For 9 crystals of space group I4_1md that contain oxygen, the lattice parameter a and density were calculated with the chgnet package at the CHGNet 0.3.0 level and are given in the table.

```
crystal  a (Å)  density (g/cm³)
SiGeO4   6.145             5.15
HfSiO4   6.441             7.24
TaAlO4   6.527             7.10
IrWO4    6.586            10.53
FeSbO4   6.654             5.80
VSnO4    6.669             5.61
TaCrO4   6.670             7.26
HfTiO4   6.731             6.87
ZrHfO4   6.935             7.09
```

No clear relation between the density and the lattice parameter a can be seen in this table. The lattice parameter a ranges from 6.145 Å for SiGeO4 to 6.935 Å for ZrHfO4.